**A comparison of volume per atom and density of states near the Fermi level for crystals that contain copper**

In the following table I have gathered the volume per atom and density of states near the Fermi level of 15 crystals that contain copper, which were obtained from PBEsol calculations carried out in GPAW 26.7.0.

<table>
<tr><th>crystal</th><th>structure</th><th>volume per atom (Å³)</th><th>DOS within 0.2 eV of the Fermi level (states/eV per atom)</th></tr>
<tr><td>Cu3SbTe4</td><td>I-42m</td><td>27.1</td><td>0.367</td></tr>
<tr><td>ZnCuTe2</td><td>P3m1</td><td>25.8</td><td>0.482</td></tr>
<tr><td>CuAu3Bi4</td><td>P2/m</td><td>24.1</td><td>0.405</td></tr>
<tr><td>In2Cu</td><td>Amm2</td><td>21.3</td><td>0.385</td></tr>
<tr><td>Zr4CuAg</td><td>C2/m</td><td>19.6</td><td>0.666</td></tr>
<tr><td>LiIn2Cu</td><td>F-43m</td><td>18.0</td><td>0.268</td></tr>
<tr><td>CuAgHg</td><td>Imma</td><td>16.8</td><td>0.310</td></tr>
<tr><td>Al3CuPtIr</td><td>Pmmm</td><td>16.1</td><td>0.342</td></tr>
<tr><td>Ni3CuAg2Sn2</td><td>Pm</td><td>14.5</td><td>0.483</td></tr>
<tr><td>CuPt2</td><td>I4/mcm</td><td>14.1</td><td>1.073</td></tr>
<tr><td>NbCu6Mo</td><td>P-6m2</td><td>12.8</td><td>0.892</td></tr>
<tr><td>LiCu</td><td>R-3m</td><td>12.4</td><td>0.334</td></tr>
<tr><td>Cu3Ge</td><td>Cu3Au type</td><td>12.3</td><td>0.310</td></tr>
<tr><td>MgZn2CuO4</td><td>P3m1</td><td>11.7</td><td>0.408</td></tr>
<tr><td>NiCu7</td><td>Fm-3m</td><td>11.3</td><td>0.324</td></tr>
</table>

The volume per atom ranges from 11.3 Å³ for NiCu7, which has the smallest volume per atom, up to 27.1 Å³ for Cu3SbTe4, which has the largest volume per atom. The density of states near the Fermi level does not follow the volume per atom in any obvious pattern across this set of crystals.